## Table of shear modulus, volume per atom and longitudinal speed of sound for crystals of space group P-6m2

The table lists the shear modulus, volume per atom and longitudinal speed of sound of 18 crystals of space group P-6m2, calculated with MACE-MPA-0 in MACE. Unlike the other columns, the mean atomic mass is fixed by the chemical formula.

```
crystal       shear modulus (GPa)  volume per atom (Å³)  mean atomic mass (u)  longitudinal speed of sound (km/s)
Cd4As2Se                     11.1                  31.1                  96.9                                3.21
Mg3BiAs2P                    10.1                  29.8                  66.1                                3.90
Lu2ScGaS6                    22.6                  22.8                  65.7                                4.73
AlInP2                       25.3                  22.5                  50.9                                5.25
SrPdPt4                      58.8                  19.1                 162.4                                4.01
MgScAu6                      30.1                  18.2                 156.4                                3.25
Ta3Mn3Sn2                    33.9                  17.3                 118.1                                3.66
YMn6SiGe2Sn3                 71.8                  16.2                  72.9                                5.08
TaNbP2                      109.7                  15.5                  84.0                                6.08
TiTaSi2                      33.7                  15.5                  71.2                                4.67
TiWSi2                       38.2                  14.6                  72.0                                4.79
LuGaIn2O6                    56.0                  13.2                  57.0                                5.63
MnFe2Pt                      50.5                  12.7                  90.4                                4.19
Sc2GaInO6                    62.9                  12.4                  37.0                                7.05
MnAlIn2O6                    67.4                  11.7                  40.8                                6.72
HfTiCN                      136.8                  11.1                  63.1                                6.69
TaMoC2                      113.0                  11.0                  75.2                                6.70
MnMoN2                      169.1                   9.2                  44.7                                7.82
```

In most cases, a crystal whose longitudinal speed of sound is higher has a smaller volume per atom. AlInP2 and MnFe2Pt run against this tendency. AlInP2 has the higher longitudinal speed of sound, 5.25 km/s against 4.19 km/s, but its volume per atom, 22.5 Å³, is larger than the 12.7 Å³ of MnFe2Pt.